**Point defects in crystals that contain nitrogen: maximum shift of a host atom, maximum gap near the Fermi level and outward shift of the neighbours**

The table below lists the maximum shift of a host atom, maximum gap near the Fermi level and outward shift of the neighbours of 10 point defects in crystals that contain nitrogen, all calculated with LDA in CP2K 2026.2.

\begin{tabular}{lrrrrr}
\hline
crystal & crystal structure & defect & max. shift of a host atom (Å) & max. gap near the Fermi level (eV) & mean outward shift of neighbours (Å) \\
\hline
InAlN2 & Pmn2\_1 & Al-on-In antisite, cell of 32 atoms & 0.235 & 1.40 & -0.207 \\
Ti2BrN2Cl & R3m & Ti vacancy (site 2 of 2), cell of 23 atoms & 0.177 & 0.88 & 0.140 \\
Sc3AlN4 & P-43m & Al-on-Sc antisite, cell of 32 atoms & 0.137 & 2.47 & -0.137 \\
BN & I-4m2 & B-on-N antisite, −2\% biaxial strain in the (001) plane, cell of 32 atoms & 0.134 & 2.47 & 0.093 \\
SiGe3Sn2N8 & R3m & Sn-on-Ge antisite, cell of 28 atoms & 0.101 & 1.60 & 0.086 \\
Sn3N4 & P31c & N vacancy (site 2 of 4), cell of 27 atoms & 0.098 & 1.04 & -0.092 \\
SiGe5N8 & I-4 & Si-on-Ge antisite (site 1 of 2), cell of 28 atoms & 0.085 & 2.79 & -0.081 \\
ScAlN2 & R-3m & Al-on-Sc antisite, +2\% biaxial strain in the (0001) plane, cell of 32 atoms & 0.082 & 0.61 & -0.064 \\
Ge2SiN4 & spinel & Si-on-Ge antisite, cell of 28 atoms & 0.069 & 1.71 & -0.060 \\
Si3Ge3N8 & R-3m & Si-on-Ge antisite, cell of 28 atoms & 0.061 & 1.82 & -0.057 \\
\hline
\end{tabular}

- In this table, the outward shift of the neighbours and the maximum shift of a host atom show no clear relation to each other.
- The outward shift of the neighbours ranges from -0.207 Å for the Al-on-In antisite in InAlN2 up to 0.140 Å for the Ti vacancy in Ti2BrN2Cl.
- Of the crystals in the table, 3 contain aluminium. Their mean outward shift of the neighbours is -0.136 Å, against 0.004 Å for the others.